For 7 films that contain silicon, this entry gives surface energy, mean nearest-neighbour distance and work function as obtained from r2SCAN calculations in the unnamed code.

| crystal | crystal structure | film | surface energy (J/m²) | mean nearest-neighbour distance (Å) | work function (eV) |
|---|---|---|---|---|---|
| ThRh2Si2(100) | I4/mmm | 6.1 Å | 2.0 | 2.5038 | 4.106 |
| ZrPtSi2(010) | Pmn2_1 | 11.5 Å | 1.9 | 2.5001 | 3.729 |
| TiNbSi4(010) | Amm2 | 5.3 Å | 2.1 | 2.4767 | 4.584 |
| Pd2SiGe(010) | Pmc2_1 | 18.8 Å | 1.6 | 2.4490 | 4.316 |
| TiNiSi(001) | Pnma | 7.0 Å | 2.8 | 2.3735 | 3.929 |
| NiIrSi2(010) | Pmc2_1 | 17.9 Å | 2.9 | 2.3134 | 4.718 |
| Co2PdSi6(10-10) | P-3m1 | 9.8 Å | 1.8 | 2.2807 | 5.034 |

The work function and the mean nearest-neighbour distance mostly move in opposite directions in this table. Compared with TiNiSi(001), TiNbSi4(010) has a larger work function, 4.584 eV against 3.929 eV. Even so, its mean nearest-neighbour distance of 2.4767 Å is larger than that of TiNiSi(001), 2.3735 Å. Of the crystals listed, ThRh2Si2(100) has the largest mean nearest-neighbour distance, 2.5038 Å, and Co2PdSi6(10-10) the smallest, 2.2807 Å.